This data set lists the change in volume per atom and maximum gap near the Fermi level of 18 point defects in crystals that contain gallium. All values were calculated with LDA in CP2K.

\begin{tabular}{lrrrr}
\hline
crystal & crystal structure & defect & change in volume (\%) & max. gap near the Fermi level (eV) \\
\hline
GaAgTe2 & I-42d & Hg-doped, cell of 32 atoms & 0.89 & 0.21 \\
GaIn3P4 & P-43m & Pb-doped, cell of 32 atoms & 2.68 & 0.35 \\
AlGaIn3P5 & Imm2 & 20\% Se & 4.83 & 0.39 \\
AlGaInAs3 & Pmm2 & 25\% Zn & -0.48 & 0.39 \\
GaP & zinc blende & 12.5\% Bi & 6.00 & 0.44 \\
Ga2AsP & P-4m2 & 25\% Se & 1.51 & 0.48 \\
AlGa2In3N6 & Cm & 16.7\% C & 1.40 & 0.54 \\
GaSe & P6\_3mc & 4.17\% Si & -0.59 & 0.54 \\
Ga3In2P5 & Imm2 & Sn-doped, cell of 30 atoms & 2.29 & 0.57 \\
AlGa4As5 & I-4 & Sn-doped, cell of 30 atoms & 1.58 & 0.58 \\
Ga3AlAs4 & Pmm2 & In-doped, cell of 32 atoms & 1.40 & 0.69 \\
AlGa3P4 & P-42m & 16.7\% Si, +2.4\% biaxial strain in the (001) plane & -1.65 & 0.81 \\
GaAlN2 & P3m1 & 25\% Sn & 5.03 & 0.98 \\
GaS & R-3m & Sb-doped, cell of 52 atoms & 1.29 & 1.05 \\
Al2Ga3InP6 & Pmm2 & 16.7\% S & 0.24 & 1.06 \\
AlGaIn2P4 & P-4m2 & 25\% Sn & 0.43 & 1.07 \\
Al3Ga2As3P2 & Cm & 25\% S & 0.13 & 1.18 \\
Al5GaN6 & Cm & 16.7\% C & 2.58 & 2.79 \\
\hline
\end{tabular}

Across the set, change in volume per atom ranges from -1.65 % for AlGa3P4 with 16.7% Si to 6.00 % for GaP with 12.5% Bi. Within this table, maximum gap near the Fermi level and change in volume per atom show no clear relationship.